For 15 crystals of space group R3m I calculated the volume per atom, formation energy and density with SevenNet-0, running the calculations in SevenNet 0.13.0. The table lists the results. Unlike the other columns, the mean atomic mass needs no calculation beyond the formula.

```
crystal     volume per atom (Å³)  formation energy (eV/atom)  density (g/cm³)  mean atomic mass (u)
Hf2TiN2                    13.26                      -1.505            10.84                  86.6
Ge3Sn                      26.91                       0.036             5.19                  84.1
InGaZnO4                   12.16                      -1.678             6.12                  44.8
ZrNbPb2O6                  14.59                      -2.195             7.91                  69.5
Zn3Cu2O5                   12.12                      -1.036             5.52                  40.3
Si5Ge2Sn                   22.70                       0.061             3.70                  50.5
Zn4SnO5                    13.53                      -1.343             5.65                  46.0
SiGe                       21.98                      -0.007             3.80                  50.4
Ga2In3P5                   24.18                      -0.269             4.39                  63.9
BaSrNb6O12                 12.72                      -2.174             6.36                  48.7
MgZnTe2                    31.92                      -0.694             4.49                  86.2
Zn3Cd2O5                   14.15                      -1.250             5.88                  50.1
AlAgSe2                    25.91                      -0.494             4.69                  73.2
NiSe                       16.03                      -0.288             7.13                  68.8
SnGeSiC                    18.75                       0.402             5.12                  57.9
```

Most crystals with a higher formation energy come out with a lower density. NiSe has a higher formation energy than Zn4SnO5 (-0.288 eV/atom against -1.343 eV/atom), yet its density is higher (7.13 g/cm³ against 5.65 g/cm³).

Of all the crystals here, Hf2TiN2 has the highest density (10.84 g/cm³) and Si5Ge2Sn the lowest density (3.70 g/cm³). The 3 crystals that contain silicon have a mean density of 4.21 g/cm³, the others one of 6.18 g/cm³.